The table summarizes the mean nearest-neighbour distance, maximum zone-centre phonon frequency without LO shift and density computed for 18 crystals that contain mercury, using the PBEsol+D3(BJ) method as implemented in SIESTA.

| crystal | structure | mean nearest-neighbour distance (Å) | max. phonon at Γ, no LO shift (cm⁻¹) | density (g/cm³) |
|---|---|---|---|---|
| MgHgS2 | I-42d | 2.456 | 384.1 | 5.11 |
| Mg2HgTe2Se | I-4m2 | 2.686 | 282.3 | 5.24 |
| Zn3HgSe2S2 | Pmm2 | 2.383 | 322.6 | 5.83 |
| MgHgTe2 | I-42d | 2.773 | 281.9 | 6.01 |
| Cd3HgSe2S2 | Pmm2 | 2.542 | 291.1 | 6.05 |
| Zn2HgSeS2 | Cm | 2.344 | 359.0 | 6.15 |
| Cd4HgSe5 | I-4m2 | 2.630 | 211.4 | 6.18 |
| Cd2HgSeS2 | Cm | 2.508 | 316.0 | 6.29 |
| Zn3HgTe2Se2 | P3m1 | 2.549 | 234.8 | 6.31 |
| AlHgAsSe | R3m | 2.461 | 364.9 | 6.34 |
| Zn2HgTe2Se | I-4m2 | 2.588 | 212.4 | 6.58 |
| GaHgSbS | R3m | 2.449 | 332.1 | 6.76 |
| MgHg3Se2S2 | R3m | 2.546 | 329.7 | 6.78 |
| ZnHgSe2 | R3m | 2.471 | 234.0 | 7.14 |
| Hg5SeS4 | I-4m2 | 2.540 | 288.3 | 7.87 |
| HgTe | zinc blende | 2.815 | 137.5 | 7.94 |
| Hg2SeS | P3m1 | 2.560 | 267.9 | 7.97 |
| Hg2TeS | P6_3mc | 2.591 | 281.4 | 8.02 |

Among the crystals listed, MgHgS2 exhibits the highest maximum zone-centre phonon frequency without LO shift, at 384.1 cm⁻¹, while HgTe exhibits the lowest, at 137.5 cm⁻¹. As a general tendency, crystals whose mean nearest-neighbour distance is larger have a lower maximum zone-centre phonon frequency without LO shift. One counterexample is found in Mg2HgTe2Se, whose mean nearest-neighbour distance is larger than that of ZnHgSe2 (2.686 Å against 2.471 Å) while its maximum zone-centre phonon frequency without LO shift is higher (282.3 cm⁻¹ against 234.0 cm⁻¹). The mean maximum zone-centre phonon frequency without LO shift is 317.2 cm⁻¹ for the 10 members that contain sulfur and 244.9 cm⁻¹ for the remainder of the set. A close match in mean nearest-neighbour distance between AlHgAsSe (2.461 Å) and ZnHgSe2 (2.471 Å) is not reflected in the maximum zone-centre phonon frequency without LO shift, which amounts to 364.9 cm⁻¹ and 234.0 cm⁻¹, respectively.